The following table holds the volume per atom and elastic constant C33 of 15 crystals that contain oxygen. Each value was obtained from a rigid-ion Morse calculation in LAMMPS.

```
crystal    structure  volume per atom (Å³)  C33 (GPa)
SrCaO2         P-3m1                15.341     231.97
MgZn3O4       P4/mmm                 9.171     316.85
TiSiO4           I-4                20.019     132.76
Sr2ZrSnO6       P4/m                13.765     356.03
ZnAl2SnO6      P-6m2                10.714     286.48
LiScO2      P4_12_12                13.508     128.73
Sc2ZnGeO6      P-6m2                11.507     201.96
BaZrAl2O6     P4/mmm                10.557     315.42
ScFeO3           R32                10.737     322.77
CuScO2          R-3m                12.723     518.96
ZrGeO4      I4_1/amd                11.814     393.98
Li8SnO6       P6_3cm                10.099     165.23
MgZn3GeO6        R3m                11.074     219.26
BaCaO2         P-6m2                16.880     206.39
Sc2CoSnO6      P-6m2                12.414     191.93
```

At 518.96 GPa, the elastic constant C33 of CuScO2 is the highest in the table. At the other end stands LiScO2, with 128.73 GPa. The volume per atom does not follow the elastic constant C33 in any evident way. Averaged over the 3 crystals that contain zirconium, the elastic constant C33 is 355.14 GPa. For the remaining crystals the mean is 243.61 GPa.